## Minimum direct gap, mean nearest-neighbour distance and density in a set of crystals that contain magnesium

Below are the minimum direct gap, mean nearest-neighbour distance and density of 8 crystals that contain magnesium. We calculated them with LDA, using CP2K.

| crystal | minimum direct gap (eV) | mean nearest-neighbour distance (Å) | density (g/cm³) |
|---|---|---|---|
| MgPb2Se3 (P-3m1) | 0.362 | 2.88 | 7.52 |
| Mg2Ge (antifluorite) | 0.875 | 2.75 | 3.15 |
| MgCd3Te4 (Cm) | 1.009 | 2.79 | 5.41 |
| MgZnO2 (R-3m) | 2.849 | 2.10 | 5.39 |
| Mg2Zn3S5 (R3m) | 2.173 | 2.33 | 3.35 |
| MgPbTeSe (P3m1) | 1.310 | 2.75 | 5.45 |
| Mg3H4Se5 (P-3m1) | 2.361 | 1.89 | 3.66 |
| MgSnN2 (Pna2_1) | 1.580 | 2.05 | 5.24 |

Crystals with a larger minimum direct gap tend to have a smaller mean nearest-neighbour distance. The rule is not strict. Compare MgCd3Te4 and Mg2Ge. MgCd3Te4 has the larger minimum direct gap, 1.009 eV against 0.875 eV. But its mean nearest-neighbour distance, 2.79 Å, is larger than the 2.75 Å of Mg2Ge. The mean nearest-neighbour distance ranges from 1.89 Å for Mg3H4Se5 to 2.88 Å for MgPb2Se3.